# Computed c/a ratio and shortest interatomic distance across crystals of two elements

For 9 crystals of two elements, c/a ratio and shortest interatomic distance were computed with the unnamed plane-wave code at the PBE level and are collected below. The formula alone determines the mean atomic mass listed in the table.

| crystal | mean atomic mass (u) | c/a | shortest distance (Å) |
|---|---|---|---|
| SiO2 (P3_221) | 20 | 1.097 | 1.626 |
| AlB2 (P6/mmm) | 16 | 1.094 | 1.736 |
| VH2 (anatase) | 18 | 2.200 | 1.765 |
| MgO (P4_2/mnm) | 20 | 0.592 | 1.971 |
| Mo2N (I4_1/amd) | 69 | 1.887 | 2.094 |
| WC (P-6m2) | 98 | 0.974 | 2.207 |
| BeBr2 (P4_2/mnm) | 56 | 0.457 | 2.287 |
| ZnS (wurtzite) | 49 | 1.640 | 2.357 |
| NbAs (I4_1md) | 84 | 3.382 | 2.631 |

Across the set, shortest interatomic distance spans 1.626 Å (SiO2) to 2.631 Å (NbAs). In general, mean atomic mass and shortest interatomic distance rise together in this set. Compared with ZnS, Mo2N has a higher mean atomic mass (69 u versus 49 u) and yet a smaller shortest interatomic distance (2.094 Å versus 2.357 Å).